### Lattice parameter b, Poisson's ratio, lattice parameter c and bulk modulus: values for crystals of space group Pmmm that contain rhodium

Listed here are 6 crystals of space group Pmmm that contain rhodium with their lattice parameter b, Poisson's ratio, lattice parameter c and bulk modulus. The values were calculated with PBEsol, using the unnamed plane-wave code.

<table>
<tr><th>crystal</th><th>b (Å)</th><th>Poisson's ratio</th><th>c (Å)</th><th>bulk modulus (GPa)</th></tr>
<tr><td>Al4CoNi2Rh</td><td>5.7629</td><td>0.3050</td><td>5.79</td><td>186.6</td></tr>
<tr><td>MnInNiRh</td><td>4.0405</td><td>0.3173</td><td>4.08</td><td>166.5</td></tr>
<tr><td>MnZnNiRh</td><td>4.0281</td><td>0.3301</td><td>4.05</td><td>188.5</td></tr>
<tr><td>MnAlNiRh</td><td>3.9463</td><td>0.3281</td><td>4.04</td><td>191.2</td></tr>
<tr><td>MnGaNiRh</td><td>3.8730</td><td>0.3219</td><td>3.97</td><td>191.6</td></tr>
<tr><td>RhIrWMo</td><td>3.8680</td><td>0.2640</td><td>3.88</td><td>331.6</td></tr>
</table>

The lattice parameter b and the bulk modulus broadly move in opposite directions: where the former is larger, the latter is usually lower. Compared with MnInNiRh, Al4CoNi2Rh has the larger lattice parameter b (5.7629 Å against 4.0405 Å) and yet the higher bulk modulus (186.6 GPa against 166.5 GPa). Of the crystals listed, RhIrWMo has the highest bulk modulus, at 331.6 GPa, and MnInNiRh the lowest, at 166.5 GPa.

These calculations say nothing about whether each crystal can be prepared, and some of them exist only on paper.